I computed the maximum zone-centre phonon frequency without LO shift and Young's modulus of 11 crystals that contain tungsten at the PET-MAD-S 1.6 level with UPET 0.3.1, and the table below summarizes the values. Unlike the other columns, the mean atomic mass was not calculated but obtained from the formula.

| crystal | structure | max. phonon at Γ, no LO shift (cm⁻¹) | Young's modulus (GPa) | mean atomic mass (u) |
|---|---|---|---|---|
| VW2CN2 | Cm | 632 | 470.6 | 76.4 |
| NbW2Si6 | C2/m | 420 | 381.9 | 69.9 |
| WSiGe2O8 | Immm | 856 | 355.5 | 40.4 |
| WMo7 | P2/m | 226 | 258.0 | 106.9 |
| TaW2Mo3 | Pm | 215 | 256.9 | 139.4 |
| AgRu2W | Heusler | 215 | 250.1 | 123.5 |
| InWO4 | Cmmm | 867 | 231.1 | 60.4 |
| Nb3W5 | Im-3m | 223 | 212.8 | 149.7 |
| Ti2W5 | Fmmm | 221 | 191.8 | 145.0 |
| RuWCN | Pmn2_1 | 724 | 167.6 | 77.7 |
| Al4CuW | Cmme | 362 | 60.0 | 59.2 |

Looking at the maximum zone-centre phonon frequencies without LO shift and mean atomic masses together, a higher maximum zone-centre phonon frequency without LO shift is mostly accompanied by a lower mean atomic mass. The tendency does not hold for RuWCN and Al4CuW. The maximum zone-centre phonon frequency without LO shift of RuWCN is higher (724 cm⁻¹, against 362 cm⁻¹ for Al4CuW). Its mean atomic mass is higher (77.7 u, against 59.2 u).